Overview of crystals of two elements with calculated density and volume per atom

The values in this table come from BLYP+D3(BJ) calculations in VASP and cover the density and volume per atom of 14 crystals of two elements. The mean atomic mass in the table follows from the formula and is not a calculated result.

| crystal | structure | mean atomic mass (u) | density (g/cm³) | volume per atom (Å³) |
|---|---|---|---|---|
| BN | Fmm2 | 12.4 | 2.4 | 8.74 |
| Al2O3 | P-6m2 | 20.4 | 3.4 | 10.05 |
| Al2O3 | Amm2 | 20.4 | 3.3 | 10.27 |
| SiC | wurtzite | 20.0 | 3.2 | 10.27 |
| SnO2 | rutile | 50.2 | 6.7 | 12.53 |
| CoPd3 | Cu3Au type | 94.5 | 11.2 | 14.00 |
| ScAl3 | Cu3Au type | 31.5 | 3.2 | 16.14 |
| MoS2 | R3m | 53.4 | 5.2 | 17.13 |
| YN | zinc blende | 51.5 | 4.7 | 18.04 |
| KF | rock salt | 29.0 | 2.6 | 18.56 |
| TlS | CsCl type | 118.2 | 8.4 | 23.43 |
| MoTe2 | P6_3/mmc | 117.0 | 7.9 | 24.47 |
| PtTe | zinc blende | 161.3 | 10.0 | 26.82 |
| TlF | I4/mmm | 111.7 | 6.8 | 27.31 |

The highest density belongs to CoPd3 (11.2 g/cm³), the lowest to BN (2.4 g/cm³). The table shows a tendency for the mean atomic mass to increase along with the density. Counter to this tendency, the mean atomic mass of Al2O3 (P-6m2) (20.4 u) is lower than that of ScAl3 (31.5 u), even though the density of Al2O3 (P-6m2) is higher (3.4 g/cm³ vs 3.2 g/cm³). Although ScAl3 has the heavier atoms, it has the lower density. The reason is the volume per atom: 16.14 Å³ for ScAl3 against 10.05 Å³ for Al2O3 (P-6m2). The extra room more than offsets the extra mass. Among the 3 crystals that contain aluminium, the mean density is 3.3 g/cm³, against 6.3 g/cm³ for all other entries. The density hardly separates SnO2 (6.7 g/cm³) from TlF (6.8 g/cm³), while the mean atomic mass does: 50.2 u against 111.7 u.